The table lists Debye temperature and elastic constant C12 for 9 crystals that contain tungsten. All values were calculated with PET-OMat-S in UPET.

```
crystal    structure  elastic Debye temperature (K)  C12 (GPa)
TiCo2W        P4/mmm                          320.7     111.37
AlWMo           I4mm                          362.2     155.71
WMoC             R3m                          417.8     164.67
RuW3N4          P3m1                          346.5     182.92
Ir3Ru3W2       P-6m2                          429.5     189.12
TaNbWC3         P3m1                          541.9     204.24
Cr2W3MoN6         R3                          664.6     211.55
VWN2        P6_3/mmc                          727.5     211.92
Ti2TaWN2        P4mm                          417.4     217.92
```

Of all entries, VWN2 has the highest Debye temperature (727.5 K). TiCo2W has the lowest (320.7 K). As a tendency, a higher Debye temperature goes with a higher elastic constant C12.

The tendency does not hold for TaNbWC3 and Ti2TaWN2. TaNbWC3 has a higher Debye temperature (541.9 K vs. 417.4 K). Its elastic constant C12 is nonetheless lower (204.24 GPa vs. 217.92 GPa). The 4 crystals that contain nitrogen have a mean Debye temperature of 539.0 K. The others average 414.4 K.